## Calculated surface energy and mean nearest-neighbour distance for films that contain aluminium

This memo covers 15 films that contain aluminium. For each one the table gives surface energy and mean nearest-neighbour distance, as calculated with SevenNet-l3i5 in SevenNet.

```
crystal             crystal structure    film  surface energy (J/m²)  mean nearest-neighbour distance (Å)
Al2O3(100)                       C2/m  11.6 Å                  0.635                               1.8007
AlInO3(100)                      C2/m   6.4 Å                  0.348                               1.8684
LiAlO2(11-20)                    R-3m   7.1 Å                  1.950                               1.8836
ScZnAlO4(11-20)                   R3m   6.4 Å                  1.067                               1.9004
ScAlMgO4(11-20)                   R3m   6.5 Å                  1.161                               1.9008
AlGaIn2P4(010)                     Cm   4.0 Å                  0.557                               2.3782
Al3In2As3P2(11-20)                R3m   4.1 Å                  0.510                               2.4334
GaAlAs2(11-20)                   P3m1  12.0 Å                  0.560                               2.4573
Al2Cu(110)               antifluorite   6.1 Å                  1.236                               2.4838
TaMn2Al(110)                  Heusler   8.4 Å                  1.912                               2.5468
TiNbAl2Ru4(11-20)                R-3m   8.6 Å                  2.180                               2.5686
HfAlPd(110)              half-Heusler   4.3 Å                  1.519                               2.6099
AlInAs2(10-10)                  P-3m1  13.3 Å                  0.417                               2.6357
Al3Rh(111)                 Cu3Au type   6.7 Å                  0.722                               2.6431
AlGaBi2(11-20)                   P3m1   8.9 Å                  0.307                               2.7349
```

Knowing the mean nearest-neighbour distance of a crystal here tells you little about its surface energy. For mean nearest-neighbour distance, the range runs from 1.8007 Å for Al2O3(100) up to 2.7349 Å for AlGaBi2(11-20). Although AlInO3(100) and ScAlMgO4(11-20) nearly match in mean nearest-neighbour distance, at 1.8684 Å and 1.9008 Å, they are well apart in surface energy, at 0.348 J/m² and 1.161 J/m².